### Table of crystals of space group P-31m with elastic constant C13, density, Debye temperature and lattice parameter c

Below are 9 crystals of space group P-31m with their elastic constant C13, density, Debye temperature and lattice parameter c. All values are calculated: PBE, run in VASP 6.6.1.

| crystal | C13 (GPa) | density (g/cm³) | elastic Debye temperature (K) | c (Å) |
|---|---|---|---|---|
| Li2SnF6 | 39.11 | 4.03 | 430.69 | 4.6291 |
| MnAs2O6 | 62.19 | 5.10 | 526.90 | 4.7375 |
| Hg2SnF6 | 48.50 | 6.61 | 178.73 | 4.9811 |
| CdAs2O6 | 62.84 | 5.67 | 471.57 | 4.9851 |
| CaAs2O6 | 50.44 | 4.39 | 549.39 | 5.1564 |
| PbSb2O6 | 51.50 | 6.61 | 343.35 | 5.4708 |
| SrAs2O6 | 49.71 | 4.73 | 493.92 | 5.5045 |
| PbAs2O6 | 57.22 | 6.31 | 412.16 | 5.5615 |
| BaNb2O6 | 43.73 | 4.83 | 350.21 | 5.7499 |

Where the density is higher, the Debye temperature is mostly lower. MnAs2O6 and Li2SnF6 go against this. MnAs2O6 has the higher density (5.10 g/cm³ against 4.03 g/cm³), yet its Debye temperature is higher: 526.90 K against 430.69 K.